The table below lists the density of states near the Fermi level and density of 17 crystals that contain magnesium, all of which were calculated with WC in SIESTA.

```json
[
  {"crystal": "YMg", "structure": "CsCl type", "DOS within 0.2 eV of the Fermi level (states/eV per atom)": 1.24, "density (g/cm³)": 3.54},
  {"crystal": "MgTa2Au", "structure": "Pmmm", "DOS within 0.2 eV of the Fermi level (states/eV per atom)": 0.97, "density (g/cm³)": 13.82},
  {"crystal": "MgNi4Ge", "structure": "P-6m2", "DOS within 0.2 eV of the Fermi level (states/eV per atom)": 0.65, "density (g/cm³)": 7.75},
  {"crystal": "MgNiCu", "structure": "P3m1", "DOS within 0.2 eV of the Fermi level (states/eV per atom)": 0.61, "density (g/cm³)": 6.27},
  {"crystal": "MgZr", "structure": "CsCl type", "DOS within 0.2 eV of the Fermi level (states/eV per atom)": 0.60, "density (g/cm³)": 4.51},
  {"crystal": "MgNi2Sn", "structure": "Heusler", "DOS within 0.2 eV of the Fermi level (states/eV per atom)": 0.51, "density (g/cm³)": 7.53},
  {"crystal": "Na4MgCd", "structure": "I422", "DOS within 0.2 eV of the Fermi level (states/eV per atom)": 0.45, "density (g/cm³)": 2.06},
  {"crystal": "MgNi2Sb", "structure": "Heusler", "DOS within 0.2 eV of the Fermi level (states/eV per atom)": 0.44, "density (g/cm³)": 7.58},
  {"crystal": "MgGeSb2", "structure": "P3m1", "DOS within 0.2 eV of the Fermi level (states/eV per atom)": 0.43, "density (g/cm³)": 4.37},
  {"crystal": "MgIn3Pt2", "structure": "R3m", "DOS within 0.2 eV of the Fermi level (states/eV per atom)": 0.42, "density (g/cm³)": 9.79},
  {"crystal": "Na4MgAg", "structure": "I422", "DOS within 0.2 eV of the Fermi level (states/eV per atom)": 0.42, "density (g/cm³)": 2.15},
  {"crystal": "Na4MgCu", "structure": "I422", "DOS within 0.2 eV of the Fermi level (states/eV per atom)": 0.41, "density (g/cm³)": 1.81},
  {"crystal": "Na4MgAu", "structure": "I422", "DOS within 0.2 eV of the Fermi level (states/eV per atom)": 0.39, "density (g/cm³)": 3.13},
  {"crystal": "MgHg2TeSe2", "structure": "Immm", "DOS within 0.2 eV of the Fermi level (states/eV per atom)": 0.31, "density (g/cm³)": 8.25},
  {"crystal": "MgAg3", "structure": "Cu3Au type", "DOS within 0.2 eV of the Fermi level (states/eV per atom)": 0.27, "density (g/cm³)": 8.37},
  {"crystal": "MgAu", "structure": "CsCl type", "DOS within 0.2 eV of the Fermi level (states/eV per atom)": 0.27, "density (g/cm³)": 10.52},
  {"crystal": "Mg2Pb", "structure": "antifluorite", "DOS within 0.2 eV of the Fermi level (states/eV per atom)": 0.08, "density (g/cm³)": 5.24}
]
```

At the upper end of the density of states near the Fermi level values stands YMg with 1.24 states/eV per atom, and at the lower end stands Mg2Pb with 0.08 states/eV per atom. In the present set, the density varies without any clear dependence on the density of states near the Fermi level. In Na4MgCu 0.41 states/eV per atom, Na4MgAg 0.42 states/eV per atom, Na4MgAu 0.39 states/eV per atom, where only one element changes from one member of its group to the next, the density of states near the Fermi level does not vary monotonically.